# The volume per atom and formation energy of crystals that contain oxygen

Here we summarize PBEsol+D3(BJ)-ATM calculations in the unnamed code of the volume per atom and formation energy for 12 crystals that contain oxygen. Unlike the other columns, the mean atomic mass is taken from the formula rather than calculated.

<table>
<tr><th>crystal</th><th>structure</th><th>mean atomic mass (u)</th><th>volume per atom (Å³)</th><th>formation energy (eV/atom)</th></tr>
<tr><td>Hf3SnO8</td><td>P2</td><td>65.2</td><td>11.918</td><td>-3.1013</td></tr>
<tr><td>KLaHf2O6</td><td>P4/mmm</td><td>63.1</td><td>13.492</td><td>-3.3605</td></tr>
<tr><td>Sr2NbRuO6</td><td>I4/m</td><td>46.5</td><td>12.152</td><td>-2.5746</td></tr>
<tr><td>AlGaIn2O6</td><td>P-6m2</td><td>42.2</td><td>11.097</td><td>-2.1068</td></tr>
<tr><td>ZrGeO4</td><td>I-4m2</td><td>38.0</td><td>12.306</td><td>-2.5238</td></tr>
<tr><td>YAlO3</td><td>R-3c</td><td>32.8</td><td>9.887</td><td>-3.4766</td></tr>
<tr><td>YAlO3</td><td>Imma</td><td>32.8</td><td>9.911</td><td>-3.4784</td></tr>
<tr><td>YAlO3</td><td>cubic perovskite</td><td>32.8</td><td>9.780</td><td>-3.3765</td></tr>
<tr><td>YAlO3</td><td>I4/mcm</td><td>32.8</td><td>9.829</td><td>-3.4584</td></tr>
<tr><td>SiCO4</td><td>Cmmm</td><td>17.3</td><td>7.346</td><td>-1.0665</td></tr>
<tr><td>LiAlO2</td><td>P4_12_12</td><td>16.5</td><td>10.231</td><td>-2.7868</td></tr>
<tr><td>LiAlO2</td><td>R-3m</td><td>16.5</td><td>7.859</td><td>-2.8660</td></tr>
</table>

As a rule, the mean atomic mass is higher where the volume per atom is larger, with some exceptions. Compare LiAlO2 (P4_12_12) and YAlO3 (cubic perovskite). The volume per atom is larger for LiAlO2 (P4_12_12) (10.231 Å³ against 9.780 Å³), but the mean atomic mass of LiAlO2 (P4_12_12) is lower (16.5 u against 32.8 u), contrary to the trend. ZrGeO4 and Hf3SnO8 also go against the tendency. The volume per atom of ZrGeO4 is larger (12.306 Å³ against 11.918 Å³), but its mean atomic mass (38.0 u) is lower than that of Hf3SnO8 (65.2 u). In this table, KLaHf2O6 has the largest volume per atom, at 13.492 Å³, and SiCO4 the smallest, at 7.346 Å³. Taking only the 7 crystals that contain aluminium, the mean volume per atom is 9.799 Å³. The remaining crystals average 11.443 Å³.